Table of mean nearest-neighbour distance, surface energy, work function and density of states near the Fermi level for films with (010) faces

This file holds mean nearest-neighbour distance, surface energy, work function and density of states near the Fermi level for 9 films with (010) faces. The values come from PBEsol calculations run in VASP.

```
crystal         crystal structure    film  mean nearest-neighbour distance (Å)  surface energy (J/m²)  work function (eV)  DOS within 0.2 eV of the Fermi level (states/eV per atom)
ZrHf2TiN4(010)               C2/m   6.3 Å                                 2.08                   3.01                3.26                                                      0.469
Ba2Bi3(010)                  Immm   3.9 Å                                 3.28                   0.55                4.17                                                      1.299
Ta2NbN3(010)                 Amm2   5.9 Å                                 2.10                   3.31                4.30                                                      0.567
HfIn(010)                    Pnma   6.1 Å                                 2.90                   1.48                4.38                                                      1.103
NbW2MoSi8(010)               Cmmm   4.0 Å                                 2.49                   2.54                4.47                                                      1.077
PdPtTe2(010)               P2_1/m   4.0 Å                                 2.50                   0.68                4.50                                                      0.334
GaNi2As(010)               Pmc2_1  11.4 Å                                 2.31                   1.56                4.61                                                      0.380
CoNiSi2(010)               Pmn2_1   5.2 Å                                 2.26                   2.84                4.99                                                      0.972
Pt2Mo(010)                   Immm   3.9 Å                                 2.63                   3.00                5.63                                                      1.351
```

Sorting by surface energy roughly reverses the order by mean nearest-neighbour distance. Crystals with a higher surface energy mostly have a smaller mean nearest-neighbour distance. The trend does not hold for Pt2Mo(010) and GaNi2As(010). Surface energy: 3.00 J/m² for Pt2Mo(010), 1.56 J/m² for GaNi2As(010). Mean nearest-neighbour distance: 2.63 Å for Pt2Mo(010), 2.31 Å for GaNi2As(010). So Pt2Mo(010) has the higher surface energy, but its mean nearest-neighbour distance is larger.